## A table of maximum zone-centre phonon frequency without LO shift, effective hole mass and effective electron mass for crystals that contain oxygen

What we had here were 8 crystals that contain oxygen, and for each of them we calculated the maximum zone-centre phonon frequency without LO shift, effective hole mass and effective electron mass with RPBE, using SIESTA.

| crystal | max. phonon at Γ, no LO shift (cm⁻¹) | hole mass (mₑ) | electron mass (mₑ) |
|---|---|---|---|
| HfSi2GeO8 (Immm) | 877 | 1.6 | 0.32 |
| ScAlO3 (C2/m) | 748 | 2.4 | 1.47 |
| ScAlO3 (R3c) | 673 | 1.2 | 3.31 |
| ScGaO3 (R3m) | 658 | 0.6 | 0.28 |
| TiO2 (I4_1/amd) | 588 | 1.5 | 0.62 |
| Mg2ZnCdO4 (P4mm) | 543 | 0.7 | 0.23 |
| MgZnCd2O4 (Pm) | 503 | 0.5 | 0.16 |
| KAsO2 (R-3m) | 412 | 2.2 | 0.36 |

ScAlO3 (R3c) stood out with the largest effective electron mass of the set, 3.31 mₑ, and MgZnCd2O4 with the smallest effective electron mass, 0.16 mₑ. There was a rough trend: a larger effective electron mass tended to come with a larger effective hole mass. Take ScAlO3 (R3c) and KAsO2. ScAlO3 (R3c) had a larger effective electron mass (3.31 mₑ vs. 0.36 mₑ) but a smaller effective hole mass (1.2 mₑ vs. 2.2 mₑ), which went against the trend. Among the 3 crystals that contain scandium, the average effective electron mass was 1.69 mₑ, against 0.34 mₑ among all the others.